What follows is a table of volume per atom, Debye temperature, longitudinal speed of sound and Poisson's ratio for 10 crystals with the rock-salt structure, computed with MACE-MPA-0 in MACE 0.3.16.

```
crystal  volume per atom (Å³)  elastic Debye temperature (K)  longitudinal speed of sound (km/s)  Poisson's ratio
PaN                     15.24                            335                               4.940             0.33
CeO                     15.49                            386                               5.739             0.33
ZnS                     16.51                            400                               5.461             0.27
LaO                     16.58                            377                               5.667             0.33
LaN                     18.62                            377                               5.500             0.29
ThC                     19.06                            307                               4.591             0.30
InAs                    23.39                            233                               3.836             0.31
CdSe                    23.67                            229                               3.701             0.30
AlTe                    25.38                            246                               3.701             0.23
InSe                    26.48                            182                               3.038             0.30
```

- There is a tendency for a larger volume per atom to go with a lower longitudinal speed of sound. It is a tendency, not a strict rule.
- The tendency does not hold for LaO and PaN. Although LaO has a larger volume per atom (16.58 Å³ against 15.24 Å³), its longitudinal speed of sound (5.667 km/s) is higher than that of PaN (4.940 km/s).
- Of the crystals in the table, InSe has the largest volume per atom (26.48 Å³) and PaN the smallest volume per atom (15.24 Å³).